Films that contain gallium and their calculated band gap, electron affinity and ionisation energy

For 11 films that contain gallium, the band gap, electron affinity and ionisation energy were calculated with optB88-vdW, using SIESTA, and the results are collected in the table. Structural relaxation was not part of these runs. It had been done before, with PBE.

```
crystal            crystal structure    film  band gap (eV)  electron affinity (eV)  ionisation energy (eV)
Al2Ga3P5(11-20)                  R3m   5.8 Å           0.59                     5.0                     5.6
LiGaSe2(11-20)                   R3m  10.1 Å           1.00                     4.7                     5.7
Ga2SbAs(11-20)                   R3m   6.4 Å           0.23                     4.6                     4.9
Al2GaP3(010)                      Cc  17.5 Å           1.19                     4.4                     5.6
GaN(10-10)                  wurtzite   8.4 Å           1.48                     4.3                     5.8
AlGa2As3(010)                   Imm2  18.3 Å           1.04                     4.2                     5.2
AlGaInP3(010)                   Imm2   4.0 Å           1.72                     3.8                     5.6
AlGa2SbAs2(11-20)               P3m1   4.2 Å           1.55                     3.7                     5.2
LiGaS2(110)                    I-42d   6.0 Å           2.70                     3.5                     6.2
ScAlGaN3(010)                   Imm2   8.8 Å           1.96                     2.7                     4.7
BaLaGaO4(100)                   I4mm   4.0 Å           2.64                     1.6                     4.3
```

As a rule, where the band gap is larger, the electron affinity is smaller. Compare Al2Ga3P5(11-20) with Ga2SbAs(11-20): although Al2Ga3P5(11-20) has the larger band gap, 0.59 eV as opposed to 0.23 eV, its electron affinity (5.0 eV) is larger than that of Ga2SbAs(11-20) (4.6 eV).